# Crystals that contain barium: volume per atom, density, band gap and effective electron mass

The table lists volume per atom, density, band gap and effective electron mass for 7 crystals that contain barium, calculated at the PBE+D3(BJ) level with GPAW 26.7.0.

| crystal | structure | volume per atom (Å³) | density (g/cm³) | band gap (eV) | electron mass (mₑ) |
|---|---|---|---|---|---|
| Ba2H3NO6 | P-62m | 13.42 | 4.00 | 2.8 | 3.76 |
| BaGeCO | P3m1 | 17.76 | 5.56 | 0.4 | 0.13 |
| BaSrO2 | P4/mmm | 19.46 | 5.48 | 2.2 | 0.50 |
| BaMg2P2 | P-3m1 | 24.37 | 3.38 | 1.1 | 0.39 |
| BaMg2As2 | P-3m1 | 26.34 | 4.23 | 1.0 | 0.36 |
| BaMg2Sb2 | P-3m1 | 31.40 | 4.54 | 0.8 | 0.32 |
| BaLiBi | P-62m | 32.52 | 6.01 | 0.5 | 0.22 |

Ordering by band gap or by effective electron mass gives the identical sequence. Replacing one element by its heavier group neighbours lowers the effective electron mass each time: BaMg2P2 0.39 mₑ, BaMg2As2 0.36 mₑ, BaMg2Sb2 0.32 mₑ.

With PBE+D3(BJ), calculated band gaps usually come out smaller than measured.